Point defects in crystals that contain oxygen: distance to the site's neighbours and maximum gap near the Fermi level

The table lists distance to the site's neighbours and maximum gap near the Fermi level for 8 point defects in crystals that contain oxygen. All values were calculated with PBEsol in VASP 6.6.1.

```
crystal    crystal structure                      defect  mean distance to neighbours (Å)  max. gap near the Fermi level (eV)
BiFeO3                   R3c  Mn-doped, cell of 30 atoms                            1.959                                 0.5
ZrHf3O8                 Amm2  La-doped, cell of 24 atoms                            2.398                                 3.9
Zr2HfTiO8               Cmmm                      25% La                            2.319                                 2.5
CaMoO4                I4_1/a                     12.5% N                            1.826                                 2.1
Ba2ZrHfO6             P4/mmm   F-doped, cell of 30 atoms                            2.215                                 3.3
BaCaGa4O8               Imm2                    12.5% Cl                            2.412                                 2.7
TiO2                P4_2/mnm  Pd-doped, cell of 24 atoms                            1.987                                 0.6
MgZn3O4                 P3m1  Al-doped, cell of 32 atoms                            1.814                                 1.0
```

For BaCaGa4O8 with 12.5% Cl the distance to the site's neighbours is 2.412 Å, the largest value here. For Al-doped MgZn3O4 it is 1.814 Å, the smallest value. In most cases, the crystal with the larger maximum gap near the Fermi level also has the larger distance to the site's neighbours. CaMoO4 with 12.5% N and Pd-doped TiO2 go against this tendency. CaMoO4 with 12.5% N has the larger maximum gap near the Fermi level of the two (2.1 eV against 0.6 eV). Yet its distance to the site's neighbours is smaller: 1.826 Å against 1.987 Å.